The table below lists ionisation energy and band gap for 6 films with (0001) faces, all calculated with rSCAN in GPAW. Before these calculations, the crystal structures were relaxed with a different method, PBE.

```
crystal         crystal structure                    film  ionisation energy (eV)  band gap (eV)
Ge(0001)                 P6_3/mmc        16.8 Å, H-capped                     4.4            0.1
Rh4Ir2S9(0001)                  –  8 Å, Ir at the surface                     5.5            0.2
Rh2S3(0001)                     –  8 Å, Rh at the surface                     5.3            0.3
Al2Rh4S9(0001)                  –  8 Å, Al at the surface                     6.5            1.1
In2Rh4S9(0001)                  –  8 Å, In at the surface                     5.7            1.2
Ga2O3(0001)                  R-3c                   6.8 Å                     7.6            3.5
```

For the ionisation energy, the extremes are Ga2O3(0001) (7.6 eV) and Ge(0001) (4.4 eV). If you compare crystals two at a time, the one with the larger band gap mostly also has the higher ionisation energy. Look at Rh2S3(0001) and Rh4Ir2S9(0001) to see that the rule is not strict: Rh2S3(0001) has a larger band gap (0.3 eV against 0.2 eV), but a lower ionisation energy (5.3 eV against 5.5 eV).